### Calculated electron affinity, ionisation energy and in-plane Young's modulus of sheets that contain germanium

Here you'll find 14 sheets that contain germanium. For each, the electron affinity, ionisation energy and in-plane Young's modulus were calculated with PBEsol in GPAW.

| crystal | electron affinity (eV) | ionisation energy (eV) | in-plane Young's modulus (N/m) |
|---|---|---|---|
| GeSnO2 | 3.009 | 5.5 | 14 |
| ZnGeBr6 | 5.361 | 6.9 | 22 |
| GeI2 | 3.743 | 5.8 | 25 |
| GeIBr | 4.029 | 5.9 | 25 |
| GeSe2 | 5.856 | 5.9 | 51 |
| GeSnPI | 4.136 | 5.1 | 63 |
| GeSnPBr | 4.417 | 5.2 | 64 |
| GeSnS4 | 5.540 | 6.5 | 79 |
| Sc2GeTe4 | 4.563 | 5.3 | 88 |
| GeSb2Te4 | 4.157 | 4.9 | 88 |
| GeSn3C4 | 3.326 | 4.7 | 107 |
| GeSnC2 | 3.039 | 4.8 | 117 |
| Ge3SnC4 | 2.758 | 4.8 | 129 |
| GeC | 2.835 | 4.9 | 145 |

Among these, GeC has the highest in-plane Young's modulus (145 N/m) and GeSnO2 has the lowest in-plane Young's modulus (14 N/m). There is a general tendency here: the in-plane Young's modulus is mostly lower where the ionisation energy is higher. GeSnS4 doesn't follow this tendency: its ionisation energy is higher than that of GeSnO2 (6.5 eV against 5.5 eV), yet its in-plane Young's modulus is higher (79 N/m against 14 N/m). The 4 crystals that contain carbon have a mean in-plane Young's modulus of 124 N/m, the others one of 52 N/m.